Computed maximum atomic spin moments for crystals that contain oxygen

This memo covers 8 crystals that contain oxygen. Their maximum atomic spin moments come from PBEsol calculations run in SIESTA and are given in the table that follows. Structural relaxation was done separately, with PBE, ahead of the calculations reported here. Do not count the mean atomic mass among the computed results. It is fixed by the formula.

| crystal | max. spin moment of an atom (μB) | mean atomic mass (u) |
|---|---|---|
| GaInCuO4 (R3m) | 0.59 | 44.6 |
| TaFeO4 (I-4m2) | 3.82 | 50.1 |
| SrRuO3 (Pnma) | 1.23 | 47.3 |
| Ti3NbO8 (C222) | 0.00 | 30.4 |
| In2CuSnO6 (P-6m2) | 0.54 | 50.8 |
| LiScMn2O4 (Pmmm) | 2.86 | 28.2 |
| VFeO4 (I-4m2) | 3.55 | 28.5 |
| La4CoPdO8 (C2/m) | 2.00 | 60.6 |

The maximum atomic spin moment spans a range from 0.00 μB for Ti3NbO8 up to 3.82 μB for TaFeO4. Comparing the mean atomic mass column with the maximum atomic spin moment column, we find no clear pattern between the two. Compare TaFeO4 (mean atomic mass 50.1 u) with In2CuSnO6 (mean atomic mass 50.8 u). The mean atomic mass is nearly the same, yet the maximum atomic spin moment is 3.82 μB in one case and 0.54 μB in the other.